For 14 films with (010) faces we give the mean nearest-neighbour distance and surface energy. All values were computed with PET-OMAD-S using UPET.

```
crystal            crystal structure    film  mean nearest-neighbour distance (Å)  surface energy (J/m²)
RbK2Cl3(010)                    Immm  12.7 Å                                3.133                   0.12
Zr2GaBi(010)                    Amm2   3.9 Å                                2.770                   1.46
ScZrGa2Ge2(010)                 Amm2   7.7 Å                                2.735                   1.34
W3Mo(010)                     P2_1/m   4.4 Å                                2.590                   3.23
HfTiGe2(010)                  P2_1/m   5.7 Å                                2.577                   1.65
WMoSi3Ge(010)                   Amm2   9.1 Å                                2.544                   2.04
TiWSi2(010)                    P-6m2   8.9 Å                                2.505                   2.23
Nb4As3P(010)                      Cm   5.1 Å                                2.502                   2.50
Nb6AsP5(010)                    Imm2  15.1 Å                                2.498                   2.91
PdPtGe2(010)                  Pmc2_1  12.3 Å                                2.463                   1.73
Al3Ga2Sb2As3(010)                 Cm   4.2 Å                                2.457                   0.55
HfTi2N3(010)                    Immm   8.7 Å                                2.084                   1.38
TaNbB2(010)                     Amm2   4.9 Å                                2.063                   3.88
CaMgC2N4(010)                   C2/m   5.2 Å                                1.473                   0.71
```

No consistent trend connects the surface energy with the mean nearest-neighbour distance in the table. The mean nearest-neighbour distance ranges from 1.473 Å for CaMgC2N4(010) to 3.133 Å for RbK2Cl3(010).